# The volume per atom and band gap of crystals of three elements

The table summarizes revPBE+D3 results from GPAW for the volume per atom and band gap of 9 crystals of three elements. Note on the columns: the mean atomic mass is derived from the formula, not from the calculations.

<table>
<tr><th>crystal</th><th>structure</th><th>mean atomic mass (u)</th><th>volume per atom (Å³)</th><th>band gap (eV)</th></tr>
<tr><td>Cs2TeCl6</td><td>Fm-3m</td><td>67.3</td><td>34.57</td><td>2.8</td></tr>
<tr><td>GeSiC2</td><td>P6_3mc</td><td>31.2</td><td>11.34</td><td>2.3</td></tr>
<tr><td>SiSnC2</td><td>P6_3mc</td><td>42.7</td><td>13.22</td><td>1.6</td></tr>
<tr><td>MgSnO2</td><td>P4mm</td><td>43.8</td><td>16.88</td><td>1.4</td></tr>
<tr><td>ZnSnO2</td><td>P4mm</td><td>54.0</td><td>16.53</td><td>1.3</td></tr>
<tr><td>Al3BP4</td><td>P-43m</td><td>27.0</td><td>18.11</td><td>1.1</td></tr>
<tr><td>AlB3P4</td><td>P-43m</td><td>22.9</td><td>13.84</td><td>1.0</td></tr>
<tr><td>SiPbC2</td><td>P6_3mc</td><td>64.8</td><td>14.15</td><td>0.8</td></tr>
<tr><td>Cd2TeS</td><td>P3m1</td><td>96.1</td><td>29.21</td><td>0.2</td></tr>
</table>

The band gap does not follow the volume per atom in any clear way across this set. Among these crystals, Cs2TeCl6 has the largest band gap at 2.8 eV, while Cd2TeS has the smallest at 0.2 eV.

It is common for revPBE+D3 to underestimate band gaps compared with measurement.